# Crystals that contain germanium: calculated mean nearest-neighbour distance, density and band gap

For 8 crystals that contain germanium, the table shows the mean nearest-neighbour distance, density and band gap. These were obtained from PBE calculations in Quantum ESPRESSO 7.5.

| crystal | structure | mean nearest-neighbour distance (Å) | density (g/cm³) | band gap (eV) |
|---|---|---|---|---|
| CaGe2 | CdI2 type | 2.729 | 4.347 | 0.0 |
| LaAl2Ge2 | P-3m1 | 2.692 | 4.927 | 0.0 |
| NiGe | zinc blende | 2.307 | 5.768 | 0.0 |
| ZrHfGeO6 | P3m1 | 2.120 | 7.690 | 2.1 |
| CdGeAsN | P3m1 | 2.111 | 5.651 | 0.0 |
| GeO2 | C2/m | 1.818 | 5.120 | 1.4 |
| Hf2SiGeO8 | I-4 | 1.793 | 7.933 | 4.5 |
| Si3GeO8 | Cmmm | 1.790 | 4.660 | 3.6 |

As a tendency, the band gap is smaller in crystals whose mean nearest-neighbour distance is larger. This does not hold for every pair. Compare ZrHfGeO6 with CdGeAsN. The mean nearest-neighbour distance is larger for ZrHfGeO6 (2.120 Å) than for CdGeAsN (2.111 Å). Still, the band gap of ZrHfGeO6 is larger, at 2.1 eV against 0.0 eV.